**Calculation record: minimum direct gaps of crystals of space group C2/m**

Calculations with HSE03 in the unnamed code gave the minimum direct gaps of 7 crystals of space group C2/m, which the table reports. Before these calculations, all structures had been relaxed with PBEsol. The calculations do not determine the mean atomic mass, which the formula gives.

| crystal | mean atomic mass (u) | minimum direct gap (eV) |
|---|---|---|
| Sc3GaN4 | 32.58 | 2.191 |
| ZrTiO4 | 33.85 | 4.858 |
| Sc4BN5 | 26.07 | 1.766 |
| Sc3AlN4 | 27.23 | 2.244 |
| Y2Hf2O7 | 58.80 | 5.858 |
| Ce3HfO8 | 60.57 | 3.432 |
| Sc3InN4 | 38.21 | 2.284 |

Crystals with a larger minimum direct gap tend to have a higher mean atomic mass. The tendency does not hold for ZrTiO4 compared with Ce3HfO8. Although the minimum direct gap of ZrTiO4 is larger, at 4.858 eV against 3.432 eV, its mean atomic mass of 33.85 u is lower than the 60.57 u of Ce3HfO8.